Calculated band gaps for crystals that contain aluminium

Table of band gaps, calculated with HSE06@PBE in GPAW, covering 8 crystals that contain aluminium. Geometries: taken from a prior relaxation with PBEsol. The mean atomic mass needs no calculation beyond the formula.

| crystal | band gap (eV) | mean atomic mass (u) |
|---|---|---|
| Al2GaN3 (P6_3mc) | 4.6 | 28 |
| Al4InN5 (R-3m) | 4.3 | 29 |
| YAl2InO6 (R32) | 4.0 | 35 |
| AlGa2N3 (I-4m2) | 3.8 | 35 |
| YAlS3 (R32) | 2.8 | 42 |
| Al3As2P (Cmc2_1) | 2.5 | 44 |
| AlAgSe2 (I-42d) | 2.2 | 73 |
| Al6SbAsP4 (Cm) | 1.8 | 40 |

On the whole, crystals with a higher mean atomic mass have a smaller band gap, though not without exception. Compare Al3As2P with Al6SbAsP4: Al3As2P has the higher mean atomic mass (44 u against 40 u) but the larger band gap (2.5 eV against 1.8 eV). The 3 crystals that contain nitrogen have a mean band gap of 4.2 eV, the others one of 2.7 eV.